### Calculated mean nearest-neighbour distance, effective hole mass and band gap for crystals of space group R3m that contain bromine

For this exercise we calculated the mean nearest-neighbour distance, effective hole mass and band gap of 8 crystals of space group R3m that contain bromine with PBEsol, using GPAW, and collected the results in the table. The column with the mean atomic mass comes straight from the formula, not from the calculations.

| crystal | mean nearest-neighbour distance (Å) | mean atomic mass (u) | hole mass (mₑ) | band gap (eV) |
|---|---|---|---|---|
| Rb2SI3Br3 | 2.85 | 91.49 | 0.82 | 0.61 |
| CsGeBr3 | 2.88 | 89.05 | 0.04 | 0.41 |
| Cu2IBr | 2.47 | 83.47 | 0.37 | 0.54 |
| Cs2TeBr3Cl3 | 2.87 | 82.16 | 1.70 | 2.22 |
| Rb2TeBr3Cl3 | 2.84 | 71.62 | 1.60 | 2.12 |
| K2TeBr3Cl3 | 2.83 | 61.32 | 1.53 | 2.05 |
| Na2TeBr3Cl3 | 2.68 | 57.74 | 1.49 | 2.00 |
| RbBrO3 | 1.96 | 42.67 | 1.90 | 3.57 |

The band gap ranges from 0.41 eV for CsGeBr3 to 3.57 eV for RbBrO3. In this set, every crystal holds the same place in the ranking by effective hole mass as in the ranking by band gap. Consider Na2TeBr3Cl3 2.00 eV, K2TeBr3Cl3 2.05 eV, Rb2TeBr3Cl3 2.12 eV, Cs2TeBr3Cl3 2.22 eV. Only one element changes, down a group, and the band gap goes up at every step. Band gaps from PBEsol tend to come out smaller than measured values.